Calculated volume per atom, density of states near the Fermi level and density for crystals that contain niobium

What follows is a table of 6 crystals that contain niobium. The volume per atom, density of states near the Fermi level and density in it were calculated at the r2SCAN level with VASP 6.6.1. The mean atomic mass column needs no calculation at all, since the formula fixes it.

```
crystal     structure  volume per atom (Å³)  DOS within 0.2 eV of the Fermi level (states/eV per atom)  density (g/cm³)  mean atomic mass (u)
TiNbMoN3         Amm2                  10.2                                                       0.09             7.57                  46.5
TaNb3B4         Pm-3m                  12.2                                                       0.21             8.57                  62.9
HfTaNb2C4         R3m                  11.5                                                       0.29            10.72                  74.2
Sc2TiNbAg4       Pmm2                  18.5                                                       0.95             7.42                  82.8
Nb2W2Mo            Cm                  16.6                                                       0.49            13.02                 129.9
Nb3Au2         I4/mmm                  17.7                                                       0.65            12.64                 134.5
```

There is a general tendency for the density of states near the Fermi level to be higher when the volume per atom is larger, but it is a tendency, not a strict rule. For TaNb3B4 and HfTaNb2C4, the volume per atom is 12.2 Å³ and 11.5 Å³, and the density of states near the Fermi level is 0.21 states/eV per atom and 0.29 states/eV per atom. Here the crystal with the larger volume per atom has the lower density of states near the Fermi level, against the tendency. The density of states near the Fermi level ranges from 0.09 states/eV per atom for TiNbMoN3 up to 0.95 states/eV per atom for Sc2TiNbAg4.